# Minimum direct gaps for a set of crystals of space group P3_121

I calculated the minimum direct gaps of 9 crystals of space group P3_121 with GLLB-SC in GPAW, and the results are in the table below. Before these calculations, the structures had been relaxed with PBE. The mean atomic mass column does not come from the calculations but from the chemical formula.

\begin{tabular}{lrr}
\hline
crystal & minimum direct gap (eV) & mean atomic mass (u) \\
\hline
BaZnO2 & 4.599 & 59 \\
SnO2 & 4.271 & 50 \\
GeO2 & 6.052 & 35 \\
TiO2 & 5.803 & 27 \\
S & 4.133 & 32 \\
Te & 0.393 & 128 \\
SiO2 & 9.919 & 20 \\
GaPO4 & 7.753 & 27 \\
Se & 1.972 & 79 \\
\hline
\end{tabular}

The smallest minimum direct gap belongs to Te, at 0.393 eV. The largest belongs to SiO2, at 9.919 eV. On the whole, the minimum direct gap tends to be smaller where the mean atomic mass is higher. BaZnO2 and S go against this. The mean atomic mass of BaZnO2 is higher (59 u against 32 u), but its minimum direct gap is larger than that of S (4.599 eV against 4.133 eV). If you separate the 6 crystals that contain oxygen from the others, the mean minimum direct gap comes to 6.399 eV for them and 2.166 eV for the rest. In the series SiO2 9.919 eV, GeO2 6.052 eV, SnO2 4.271 eV, only one element changes, moving down a group of the periodic table, and the minimum direct gap falls at every step.